The following table reports the electron affinity, minimum direct gap and ionisation energy of 15 films that contain arsenic. All values were computed at the WC level with SIESTA. Structural relaxation had been carried out beforehand using r2SCAN.

```
crystal             crystal structure    film  electron affinity (eV)  minimum direct gap (eV)  ionisation energy (eV)
SrCuAs(11-20)                P6_3/mmc   6.3 Å                   3.209                    0.177                     3.4
GaIn4As5(100)                     I-4  19.0 Å                   3.781                    0.709                     4.5
AlIn2SbAs2(100)                  Imm2   8.5 Å                   3.785                    1.020                     4.8
In3SbAsP(010)                      Cm   6.6 Å                   4.373                    0.844                     4.8
ZnSnAsP(010)                       Cc  12.2 Å                   4.382                    0.848                     4.9
In5As4P(11-20)                    R3m   8.6 Å                   3.933                    1.018                     5.0
Ga2In3As5(11-20)                  R3m   6.3 Å                   4.509                    0.720                     5.0
AlGa2As3(11-20)                  P3m1  10.0 Å                   4.191                    1.196                     5.0
In3As2P(100)                     Imm2   6.4 Å                   4.444                    0.981                     5.0
In2AsP(11-20)                     R3m   6.3 Å                   4.426                    0.855                     5.0
Ga5As3P2(100)                    Imm2   7.9 Å                   3.918                    1.114                     5.0
Al3GaIn2As3P3(010)                 Cm  12.1 Å                   3.966                    1.439                     5.1
AlGaInAs3(010)                   Imm2   4.1 Å                   3.681                    1.529                     5.2
GaAs(001)                        Pa-3   3.5 Å                   3.726                    1.955                     5.4
CuPbAsO4(001)                     P-1  15.0 Å                   4.733                    1.643                     6.4
```

Of all entries, CuPbAsO4(001) shows the highest ionisation energy, 6.4 eV, and SrCuAs(11-20) the lowest, 3.4 eV. The ionisation energy tends to be higher where the minimum direct gap is larger, although the trend is not strict. Not all crystals follow this pattern. The minimum direct gap is larger for AlIn2SbAs2(100) (1.020 eV) than for Ga2In3As5(11-20) (0.720 eV), whereas the ionisation energy of AlIn2SbAs2(100) (4.8 eV) is lower than that of Ga2In3As5(11-20) (5.0 eV).